Here are 11 films with (001) faces, each with its surface energy and density of states near the Fermi level. The numbers come from calculations with PBEsol, run in GPAW with local orbitals.

| crystal | crystal structure | film | surface energy (J/m²) | DOS within 0.2 eV of the Fermi level (states/eV per atom) |
|---|---|---|---|---|
| AgF(001) | rock salt | 7.3 Å | 0.43 | 0.26 |
| AuSn4(001) | Ccce | 6.5 Å | 0.66 | 0.42 |
| SiP2(001) | Pa-3 | 8.5 Å | 0.78 | 0.09 |
| CoS2(001) | Pa-3 | 8.1 Å | 0.88 | 0.52 |
| MnS2(001) | Pa-3 | 5.4 Å | 1.03 | 0.29 |
| PtSi(001) | Pnma | 8.9 Å | 1.82 | 0.43 |
| Ti2Si3Ge(001) | P2/c | 8.6 Å | 2.01 | 0.69 |
| HfC(001) | rock salt | 13.9 Å | 2.05 | 0.15 |
| PtMo(001) | Pmma | 9.8 Å | 2.74 | 0.94 |
| Co2P(001) | Pnma | 9.8 Å | 2.84 | 1.21 |
| Co(001) | fcc | 3.5 Å | 3.84 | 1.43 |

The density of states near the Fermi level and the surface energy mostly move together. A higher density of states near the Fermi level usually comes with a higher surface energy. Compare CoS2(001) with HfC(001). The density of states near the Fermi level is 0.52 states/eV per atom for CoS2(001) and 0.15 states/eV per atom for HfC(001). The surface energy is 0.88 J/m² for CoS2(001) and 2.05 J/m² for HfC(001). So CoS2(001) has the higher density of states near the Fermi level but the lower surface energy. Split the table in two. The 3 crystals that contain cobalt average 1.05 states/eV per atom in density of states near the Fermi level, and the remaining ones average 0.41 states/eV per atom. The density of states near the Fermi level spans a range from 0.09 states/eV per atom for SiP2(001) to 1.43 states/eV per atom for Co(001).